# Crystals that contain vanadium and their density, mean nearest-neighbour distance and formation energy

For this table we took 19 crystals that contain vanadium and ran PBEsol calculations in VASP to get their density, mean nearest-neighbour distance and formation energy. We did not compute the mean atomic mass. We just read it off the chemical formula.

| crystal | mean atomic mass (u) | density (g/cm³) | mean nearest-neighbour distance (Å) | formation energy (eV/atom) |
|---|---|---|---|---|
| Sc2V2CoCu (P4/mmm) | 52 | 5.8 | 2.6426 | 0.004 |
| V3Sn (P6_3/mmc) | 68 | 7.5 | 2.5785 | -0.060 |
| Hf2TiVSi4 (Pmmm) | 71 | 7.8 | 2.5733 | -0.471 |
| V2CdSe4 (spinel) | 76 | 5.7 | 2.5496 | -0.571 |
| BaVS3 (P6_3/mmc) | 57 | 4.5 | 2.5394 | -1.451 |
| SrVAs2 (P2_1/c) | 72 | 4.6 | 2.5328 | -0.560 |
| V2SiGe (Pmmm) | 51 | 6.3 | 2.4857 | -0.260 |
| NbV2NiSi4 (Pmm2) | 46 | 5.8 | 2.4371 | -0.408 |
| VAgS3 (R3c) | 51 | 4.7 | 2.2502 | -0.426 |
| SmVO3 (cubic perovskite) | 50 | 7.5 | 2.0571 | -2.950 |
| V4AlGaB4 (Cmmm) | 34 | 5.7 | 2.0360 | -0.600 |
| VMnC2 (P-6m2) | 32 | 6.5 | 2.0088 | -0.172 |
| Li2VBiO6 (P4/m) | 37 | 5.5 | 1.9895 | -1.603 |
| ZrVO4 (P-4m2) | 34 | 5.6 | 1.9843 | -2.805 |
| VSn3O8 (Immm) | 45 | 6.4 | 1.9819 | -1.904 |
| YVB4 (Pmmm) | 31 | 5.2 | 1.9741 | -0.616 |
| HfVIrWO8 (Pmmm) | 61 | 9.1 | 1.9649 | -2.148 |
| VW2MoO10 (Cm) | 48 | 6.3 | 1.8808 | -2.173 |
| Sc3V3N8 (P-6) | 29 | 3.3 | 1.8197 | -1.123 |

On the whole, mean atomic mass and mean nearest-neighbour distance moved together here. Where the mean atomic mass was higher, the mean nearest-neighbour distance was mostly larger. One exception was HfVIrWO8 against NbV2NiSi4. HfVIrWO8 had the higher mean atomic mass (61 u against 46 u), yet its mean nearest-neighbour distance was smaller, 1.9649 Å against 2.4371 Å. Likewise, when we put VW2MoO10 next to VMnC2, VW2MoO10 had the higher mean atomic mass at 48 u compared with 32 u, but for mean nearest-neighbour distance it was the other way round from what the trend suggested, with 1.8808 Å for VW2MoO10 being smaller than 2.0088 Å for VMnC2. Sc2V2CoCu stood out with the largest mean nearest-neighbour distance of the set, 2.6426 Å, and Sc3V3N8 with the smallest mean nearest-neighbour distance, 1.8197 Å.